### Table of change in volume per atom and distance to the site's neighbours for point defects in crystals that contain rubidium

The table lists the change in volume per atom and distance to the site's neighbours of 15 point defects in crystals that contain rubidium, calculated with PET-OMat-S+D3(BJ) in UPET 0.3.1.

```
crystal        crystal structure                                             defect  change in volume (%)  mean distance to neighbours (Å)
RbAu                   CsCl type                         Cd-doped, cell of 32 atoms                   1.2                             3.68
RbBr                      P4/mmm      25% Se, +1% biaxial strain in the (001) plane                   1.6                             3.53
RbCl                        Cmmm  12.5% Ba, −1.2% biaxial strain in the (110) plane                   0.2                             3.30
RbKIBr                    P4/mmm                         Se-doped, cell of 32 atoms                  −0.7                             3.28
RbK2Cl3                   I4/mmm                          S-doped, cell of 30 atoms                   0.7                             3.17
RbNaHI                      P4mm                                             25% Te                  −1.3                             3.14
RbCdF3          cubic perovskite                         Sr-doped, cell of 40 atoms                  −0.4                             2.89
Rb2MnS2                     Ibam                         Au-doped, cell of 30 atoms                   2.3                             2.75
Rb2SnBr6                   Fm-3m                         In-doped, cell of 36 atoms                   0.0                             2.70
CsRb3H4                    Pm-3m                         Na-doped, cell of 32 atoms                  −5.1                             2.68
Rb2MnCl6                   Fm-3m                          I-doped, cell of 36 atoms                   2.4                             2.66
CsRbSiAs2                   Ima2                         Sn-doped, cell of 30 atoms                   2.3                             2.62
RbAuO                     I4/mmm                                            8.33% F                   1.6                             2.51
Rb3KSe2Br6Cl6                R3m                         Pt-doped, cell of 36 atoms                  −1.0                             2.42
RbLi2H3                    P-3m1                         Mg-doped, cell of 24 atoms                  −0.2                             2.04
```

The change in volume per atom is largest for I-doped Rb2MnCl6, at 2.4 %, and smallest for Na-doped CsRb3H4, at −5.1 %. No clear trend links the distance to the site's neighbours to the change in volume per atom among these crystals.